**Calculated mean nearest-neighbour distance and surface energy for films with (110) faces**

Using MACE and MACE-MPA-0, we determined the mean nearest-neighbour distance and surface energy of 14 films with (110) faces. The table summarizes these results.

| crystal | crystal structure | film | mean nearest-neighbour distance (Å) | surface energy (J/m²) |
|---|---|---|---|---|
| ZnCrFeCo(110) | F-43m | 6.1 Å | 2.45 | 1.463 |
| Al5CoRu4(110) | P4/mmm | 8.3 Å | 2.55 | 2.220 |
| HfCu2Se3(110) | C2/m | 3.7 Å | 2.40 | 0.344 |
| BaB6(110) | Pm-3m | 9.0 Å | 1.91 | 1.859 |
| TiAl(110) | P4/mmm | 9.9 Å | 2.77 | 1.636 |
| CoNiPd2(110) | Pmm2 | 8.5 Å | 2.49 | 1.522 |
| SnS(110) | Pnma | 9.5 Å | 2.56 | 0.364 |
| RuOsAs4(110) | P2/m | 10.6 Å | 2.42 | 1.199 |
| Ni(110) | fcc | 9.8 Å | 2.42 | 3.267 |
| MnCoSb4(110) | P2/m | 11.4 Å | 2.53 | 0.693 |
| CdRh2Pb3(110) | Fmm2 | 7.5 Å | 2.77 | 0.660 |
| Sn(110) | I4_1/amd | 10.3 Å | 3.04 | 0.463 |
| Fe2PdRu(110) | P4/mmm | 8.4 Å | 2.55 | 1.721 |
| ZnCdO2(110) | P4/mmm | 4.6 Å | 2.18 | 0.413 |

Among these crystals, the mean nearest-neighbour distance was largest for Sn(110), with 3.04 Å, and smallest for BaB6(110), with 1.91 Å. We found no systematic connection between the mean nearest-neighbour distance and the surface energy here. For Al5CoRu4(110) and MnCoSb4(110), the mean nearest-neighbour distance was almost equal (2.55 Å against 2.53 Å), whereas the surface energy differed clearly (2.220 J/m² against 0.693 J/m²).